Calculations with PBEsol in VASP 6.6.1 supplied the density of states near the Fermi level, distance to the site's neighbours and change in volume per atom for the 12 point defects in crystals that contain niobium listed here.

```
crystal     crystal structure                      defect  DOS within 0.4 eV of the Fermi level (states/eV per atom)  mean distance to neighbours (Å)  change in volume (%)
TaNb4N5                    Cm                     6.67% O                                                      0.105                           2.2370                  0.11
HfNbCN                  P-6m2   B-doped, cell of 32 atoms                                                      0.170                           2.2523                  0.67
TaNbN2                  P-6m2   C-doped, cell of 36 atoms                                                      0.224                           2.1864                  0.20
Ta3Nb2C5                 R-3m                       20% B                                                      0.326                           2.2631                  1.70
NbC                 rock salt   B-doped, cell of 32 atoms                                                      0.363                           2.2513                  0.52
Ti5NbN6                 P-3m1  Zr-doped, cell of 48 atoms                                                      0.409                           2.2127                  0.57
Nb3CrMoN5                P3m1                       20% S                                                      0.563                           2.4695                  7.94
NbRh3              Cu3Au type                    8.33% Pd                                                      0.628                           2.7348                  0.42
Nb3As                   Pm-3n                      25% Ge                                                      0.821                           2.8449                  0.31
Nb4NiSi                P4/mcc  Pt-doped, cell of 24 atoms                                                      0.860                           2.6365                  1.74
TaNbCo3Ru3              P-4m2                    8.33% Ir                                                      1.081                           2.6666                  0.12
TaNb3Co8                  R3m                    12.5% Fe                                                      1.466                           2.3466                  0.32
```

Crystals with a larger distance to the site's neighbours tend, on the whole, to have a higher density of states near the Fermi level as well. The tendency does not hold everywhere. For NbRh3 with 8.33% Pd, the distance to the site's neighbours is 2.7348 Å, above the 2.3466 Å of TaNb3Co8 with 12.5% Fe, but the density of states near the Fermi level of NbRh3 with 8.33% Pd, 0.628 states/eV per atom, is lower than that of TaNb3Co8 with 12.5% Fe, 1.466 states/eV per atom.

Of all the entries, Nb3As with 25% Ge shows the largest distance to the site's neighbours and C-doped TaNbN2 the smallest: 2.8449 Å against 2.1864 Å. Averaged over the 5 crystals that contain nitrogen, the distance to the site's neighbours is 2.2716 Å. For the remainder, the average is 2.5348 Å.